Crystals that contain aluminium: calculated mean nearest-neighbour distance and band gap

The table lists the mean nearest-neighbour distance and band gap of 9 crystals that contain aluminium, calculated with PBEsol in VASP 6.6.1.

| crystal | mean nearest-neighbour distance (Å) | band gap (eV) |
|---|---|---|
| Al4SbAs2P (Aem2) | 2.45 | 0.934 |
| AlGaCu2Te4 (Pc) | 2.57 | 0.522 |
| Al4In8SbAsP10 (Cm) | 2.46 | 0.656 |
| NbAl10Mo (R-3) | 2.71 | 0.000 |
| Mg14AlGa (Amm2) | 3.06 | 0.000 |
| Al3In3Sb4P2 (P3m1) | 2.57 | 0.000 |
| Al3In2Sb2P3 (Cm) | 2.47 | 0.924 |
| Al2In2SbAs3 (C2) | 2.53 | 0.458 |
| Al2Ni3Cu2Rh (Fmm2) | 2.51 | 0.000 |

Al2In2SbAs3 and Al2Ni3Cu2Rh have almost the same mean nearest-neighbour distance (2.53 Å and 2.51 Å) but clearly different band gap (0.458 eV and 0.000 eV). In general, the band gap is smaller where the mean nearest-neighbour distance is larger. AlGaCu2Te4 and Al2Ni3Cu2Rh run against this tendency. The mean nearest-neighbour distance is 2.57 Å for AlGaCu2Te4 and 2.51 Å for Al2Ni3Cu2Rh, but the band gap of AlGaCu2Te4, 0.522 eV, is larger than that of Al2Ni3Cu2Rh, 0.000 eV.